## Computed minimum direct gaps for a set of crystals of three elements

In this example, 17 crystals of three elements are compared. Their minimum direct gaps were calculated with PBE, using VASP. The crystal structures used here had been relaxed beforehand with a different method, PBEsol. The mean atomic mass in the table is not a result of the calculations. It follows directly from the formula.

\begin{tabular}{lrrr}
\hline
crystal & structure & mean atomic mass (u) & minimum direct gap (eV) \\
\hline
Mg6SnO7 & R-3m & 26.9 & 1.0 \\
KMgF3 & cubic perovskite & 24.1 & 7.6 \\
Mg2Ti3O8 & P6\_3mc & 24.6 & 2.9 \\
MgZn4S5 & I-4 & 44.6 & 2.5 \\
Ta3NbO10 & Pm & 56.8 & 2.7 \\
AlGa7Sb8 & P-4m2 & 93.1 & 0.2 \\
NbAlO4 & P-4m2 & 30.6 & 2.3 \\
Ge4SnTe5 & Cm & 104.7 & 0.3 \\
Ba3B2As4 & P2\_12\_12\_1 & 81.5 & 1.4 \\
NbAsO4 & Pna2\_1 & 38.6 & 3.0 \\
Li7SbO6 & R3 & 19.0 & 3.9 \\
HfTiO4 & I-4m2 & 48.4 & 2.5 \\
Zn3CdTe4 & P6\_3mc & 102.4 & 1.2 \\
Cr2WSi6 & C222 & 50.7 & 0.4 \\
PbTiO3 & P6\_3/mmc & 60.6 & 2.1 \\
Ge2SnO6 & C2/c & 40.0 & 2.3 \\
Si3Ge3N8 & R3 & 29.6 & 3.2 \\
\hline
\end{tabular}

A larger minimum direct gap mostly goes with a lower mean atomic mass in this table, but not in every case. Not all crystals follow the trend, as Ta3NbO10 and Mg6SnO7 show. The minimum direct gap is larger for Ta3NbO10 (2.7 eV versus 1.0 eV), but the mean atomic mass of Ta3NbO10, 56.8 u, is higher than that of Mg6SnO7, 26.9 u. For KMgF3, the minimum direct gap is largest in the table, at 7.6 eV. For AlGa7Sb8, it is smallest, at 0.2 eV. If only the 4 crystals that contain magnesium are considered, a mean minimum direct gap of 3.5 eV is obtained, compared with 2.0 eV for the remaining crystals.